### Calculated minimum direct gap and effective hole mass of crystals that contain gallium

This table gives calculated values of the minimum direct gap and effective hole mass for 7 crystals that contain gallium. The calculations used r2SCAN+D4 as implemented in VASP. Structural relaxation was done beforehand with r2SCAN+D3(BJ), a different method from that of the calculations themselves.

```
crystal,structure,minimum direct gap (eV),hole mass (mₑ)
Ga3In3Te2Se4,Cm,0.90,0.27
GaInSeS,Cm,1.96,0.34
GaIn3Se3S,Cm,0.95,0.30
Ga6Se5S,Cm,1.53,0.34
Ga5In3Se6S2,P3m1,1.22,0.35
Ga4Se3S,Cm,1.59,0.36
AlGa2BN4,Pmm2,2.74,1.49
```

The largest minimum direct gap in the table belongs to AlGa2BN4 (2.74 eV), the smallest to Ga3In3Te2Se4 (0.90 eV). There is a tendency for a larger effective hole mass to go with a larger minimum direct gap. Ga5In3Se6S2 and GaInSeS go against this tendency. The effective hole mass of Ga5In3Se6S2 is larger (0.35 mₑ against 0.34 mₑ), while its minimum direct gap is smaller: 1.22 eV against 1.96 eV. On average, the minimum direct gap is 1.26 eV for the 4 crystals that contain indium and 1.95 eV for the rest.

Not all of these crystals have necessarily been made. Such calculations cannot tell which can be, and some exist only on paper.